Calculated elastic constant C12, maximum zone-centre phonon frequency without LO shift, shear modulus and elastic constant C13 of crystals of space group I422

Below are elastic constant C12, maximum zone-centre phonon frequency without LO shift, shear modulus and elastic constant C13 of 9 crystals of space group I422, all computed with MACE-MPA-0 in MACE 0.3.16.

| crystal | C12 (GPa) | max. phonon at Γ, no LO shift (cm⁻¹) | shear modulus (GPa) | C13 (GPa) |
|---|---|---|---|---|
| AgAuPb4 | 42.2 | 116 | 10.16 | 37.66 |
| Zr4CoAg | 116.0 | 208 | 16.93 | 88.43 |
| AuRhBi4 | 59.2 | 99 | 10.06 | 61.65 |
| In4CuAu | 49.9 | 163 | 13.02 | 48.51 |
| ZnAl4Ni | 91.0 | 318 | 41.68 | 66.25 |
| Al4CoPt | 140.5 | 325 | 51.08 | 67.81 |
| CoAuPb4 | 50.7 | 115 | 13.92 | 47.83 |
| Zr4CoAu | 127.0 | 208 | 24.10 | 94.18 |
| Zr4CoCu | 116.7 | 197 | 22.30 | 86.03 |

The highest maximum zone-centre phonon frequency without LO shift belongs to Al4CoPt (325 cm⁻¹), the lowest to AuRhBi4 (99 cm⁻¹). As maximum zone-centre phonon frequency without LO shift rises, shear modulus mostly rises too. AgAuPb4 and CoAuPb4 break the pattern. The maximum zone-centre phonon frequency without LO shift of AgAuPb4 is higher (116 cm⁻¹ against 115 cm⁻¹), but its shear modulus is lower (10.16 GPa against 13.92 GPa). The 5 crystals that contain gold have a mean maximum zone-centre phonon frequency without LO shift of 140 cm⁻¹. The others average 262 cm⁻¹.